For 11 crystals of space group R-3m, the table shows density, longitudinal speed of sound, volume per atom and elastic constant C44. These are results of SevenNet-l3i5 calculations run in SevenNet.

<table>
<tr><th>crystal</th><th>density (g/cm³)</th><th>longitudinal speed of sound (km/s)</th><th>volume per atom (Å³)</th><th>C44 (GPa)</th></tr>
<tr><td>TiCrC2</td><td>5.564</td><td>8.66</td><td>9.244</td><td>147.19</td></tr>
<tr><td>Zr4SiO10</td><td>5.702</td><td>7.33</td><td>10.736</td><td>142.61</td></tr>
<tr><td>Al4InN5</td><td>5.216</td><td>9.10</td><td>9.321</td><td>111.76</td></tr>
<tr><td>Ba2SrZr2Nb2O12</td><td>5.398</td><td>7.22</td><td>14.936</td><td>108.17</td></tr>
<tr><td>FeNi2Pt</td><td>12.231</td><td>4.82</td><td>12.501</td><td>81.35</td></tr>
<tr><td>Mg3ZnSi4N8</td><td>4.332</td><td>9.36</td><td>8.689</td><td>80.45</td></tr>
<tr><td>Hf5SiN8</td><td>9.839</td><td>5.46</td><td>12.447</td><td>53.64</td></tr>
<tr><td>Pd3Bi2Te2</td><td>10.267</td><td>3.20</td><td>22.930</td><td>24.08</td></tr>
<tr><td>ZrHf</td><td>9.749</td><td>3.69</td><td>22.971</td><td>23.10</td></tr>
<tr><td>CuScO2</td><td>4.472</td><td>6.39</td><td>13.041</td><td>17.36</td></tr>
<tr><td>KInSe2</td><td>4.595</td><td>3.42</td><td>28.174</td><td>14.70</td></tr>
</table>

- Crystals with a larger volume per atom mostly have a lower elastic constant C44.
- Not every pair follows the tendency. Zr4SiO10 has a larger volume per atom than Mg3ZnSi4N8 (10.736 Å³ and 8.689 Å³), but its elastic constant C44 is higher (142.61 GPa and 80.45 GPa).
- Ba2SrZr2Nb2O12 and Hf5SiN8 give one more counter-example. With the larger volume per atom of the two, 14.936 Å³ against 12.447 Å³, Ba2SrZr2Nb2O12 still has the higher elastic constant C44: 108.17 GPa against 53.64 GPa.